**Surface energy, density of states near the Fermi level and work function of films with (010) faces that contain boron**

I calculated the surface energy, density of states near the Fermi level and work function of 6 films with (010) faces that contain boron with r2SCAN, using VASP 6.6.1, and the table lists the results.

| crystal | crystal structure | film | surface energy (J/m²) | DOS within 0.2 eV of the Fermi level (states/eV per atom) | work function (eV) |
|---|---|---|---|---|---|
| CrB4(010) | Pnnm | 10.9 Å | 4.24 | 0.28 | 5.969 |
| TiNbB2(010) | Amm2 | 4.9 Å | 3.74 | 0.92 | 3.956 |
| Lu2AlGaB8(010) | Amm2 | 13.8 Å | 2.83 | 0.25 | 4.230 |
| UReB4(010) | Cmmm | 13.9 Å | 2.80 | 0.60 | 3.098 |
| ThWB4(010) | Cmmm | 4.8 Å | 2.52 | 0.87 | 3.199 |
| ThReB4(010) | Cmmm | 4.8 Å | 2.50 | 0.77 | 3.266 |

A larger work function mostly goes with a higher surface energy in this table. ThReB4(010) has a larger work function than UReB4(010) (3.266 eV against 3.098 eV), yet its surface energy is lower: 2.50 J/m² against 2.80 J/m². The largest work function in the table belongs to CrB4(010) (5.969 eV), the smallest to UReB4(010) (3.098 eV).